What follows are the calculated density of states near the Fermi level and maximum atomic spin moment of 12 crystals that contain iron. The method was PW91, and the program was VASP.

| crystal | structure | DOS within 0.2 eV of the Fermi level (states/eV per atom) | max. spin moment of an atom (μB) |
|---|---|---|---|
| GaFe3 | Fm-3m | 0.9 | 2.4 |
| FePd | P4/mmm | 0.7 | 2.9 |
| FeRu | CsCl type | 1.4 | 2.4 |
| FePt3 | Cu3Au type | 1.2 | 3.2 |
| Fe7W | Im-3m | 0.6 | 2.4 |
| FeNi3 | Cu3Au type | 0.8 | 2.9 |
| VFe2Si | Heusler | 1.0 | 0.5 |
| FePd | R-3m | 0.9 | 2.9 |
| AlFe3 | Fm-3m | 0.9 | 2.3 |
| AlFe | CsCl type | 1.1 | 0.7 |
| FePd | CsCl type | 1.5 | 3.0 |
| FeNiPt | P3m1 | 0.9 | 2.8 |

Sorting the crystals by maximum atomic spin moment does not sort them by density of states near the Fermi level in any recognisable way. Crystals that contain palladium number 3 here. They have a mean maximum atomic spin moment of 2.9 μB, while the others have one of 2.2 μB.